# Computed outward shift of the neighbours, density of states near the Fermi level and maximum shift of a host atom of point defects in crystals that contain niobium

Calculated here with r2SCAN in VASP: outward shift of the neighbours, density of states near the Fermi level and maximum shift of a host atom of 8 point defects in crystals that contain niobium, one row per crystal.

```json
[
  {"crystal": "HfTaNbC3", "crystal structure": "P3m1", "defect": "Hf vacancy, cell of 23 atoms", "mean outward shift of neighbours (Å)": 0.070, "DOS within 0.4 eV of the Fermi level (states/eV per atom)": 0.3, "max. shift of a host atom (Å)": 0.10},
  {"crystal": "NbAlRu2", "crystal structure": "Heusler", "defect": "Nb-on-Ru antisite, cell of 32 atoms", "mean outward shift of neighbours (Å)": 0.042, "DOS within 0.4 eV of the Fermi level (states/eV per atom)": 0.3, "max. shift of a host atom (Å)": 0.06},
  {"crystal": "HfNbC2", "crystal structure": "R-3m", "defect": "Nb vacancy, cell of 27 atoms", "mean outward shift of neighbours (Å)": 0.099, "DOS within 0.4 eV of the Fermi level (states/eV per atom)": 0.2, "max. shift of a host atom (Å)": 0.11},
  {"crystal": "Ta5NbN6", "crystal structure": "Pmm2", "defect": "Nb-on-Ta antisite (site 1 of 3), cell of 24 atoms", "mean outward shift of neighbours (Å)": 0.010, "DOS within 0.4 eV of the Fermi level (states/eV per atom)": 0.1, "max. shift of a host atom (Å)": 0.01},
  {"crystal": "NbW4", "crystal structure": "I4/mmm", "defect": "W-on-Nb antisite, cell of 25 atoms", "mean outward shift of neighbours (Å)": -0.017, "DOS within 0.4 eV of the Fermi level (states/eV per atom)": 0.4, "max. shift of a host atom (Å)": 0.02},
  {"crystal": "TaNbN", "crystal structure": "P31m", "defect": "N vacancy (site 2 of 2), cell of 26 atoms", "mean outward shift of neighbours (Å)": 0.012, "DOS within 0.4 eV of the Fermi level (states/eV per atom)": 0.4, "max. shift of a host atom (Å)": 0.04},
  {"crystal": "TiNbC2", "crystal structure": "R-3m", "defect": "Ti-on-Nb antisite, cell of 28 atoms", "mean outward shift of neighbours (Å)": -0.022, "DOS within 0.4 eV of the Fermi level (states/eV per atom)": 0.3, "max. shift of a host atom (Å)": 0.02},
  {"crystal": "Ta2NbVC4", "crystal structure": "Pmm2", "defect": "Nb-on-C antisite (site 4 of 4), cell of 32 atoms", "mean outward shift of neighbours (Å)": 0.221, "DOS within 0.4 eV of the Fermi level (states/eV per atom)": 0.4, "max. shift of a host atom (Å)": 0.68}
]
```

Looking down the maximum shift of a host atom column, the values run from 0.01 Å for the Nb-on-Ta antisite in Ta5NbN6 to 0.68 Å for the Nb-on-C antisite in Ta2NbVC4. As a rule, though with exceptions, the outward shift of the neighbours is larger in crystals whose maximum shift of a host atom is larger. Not every pair follows the tendency. The maximum shift of a host atom of the Ti-on-Nb antisite in TiNbC2 is larger than that of the Nb-on-Ta antisite in Ta5NbN6 (0.02 Å versus 0.01 Å), while its outward shift of the neighbours of -0.022 Å is smaller than the 0.010 Å of the Nb-on-Ta antisite in Ta5NbN6. Those that contain carbon, 4 in number, average a maximum shift of a host atom of 0.23 Å. For the other crystals the mean is 0.03 Å.